This table covers 6 crystals of space group P4/mmm. Their basal-plane product of resistivity and mean free path and basal-plane Drude plasma energy were calculated in FLEUR at the PBEsol level. Before these calculations, the crystal structures were relaxed with PBE.

| crystal | basal-plane product of resistivity and mean free path (×10⁻¹⁶ Ω m²) | basal-plane Drude plasma energy (eV) |
|---|---|---|
| AgAu | 9.070 | 8.420 |
| AuPt | 7.042 | 6.866 |
| NbRh | 5.876 | 7.408 |
| NbIr | 5.754 | 7.740 |
| PdIr | 5.072 | 7.510 |
| PdRh | 4.352 | 7.470 |

Within this set, basal-plane product of resistivity and mean free path and basal-plane Drude plasma energy appear unrelated. The highest basal-plane Drude plasma energy in the table belongs to AgAu (8.420 eV), the lowest to AuPt (6.866 eV).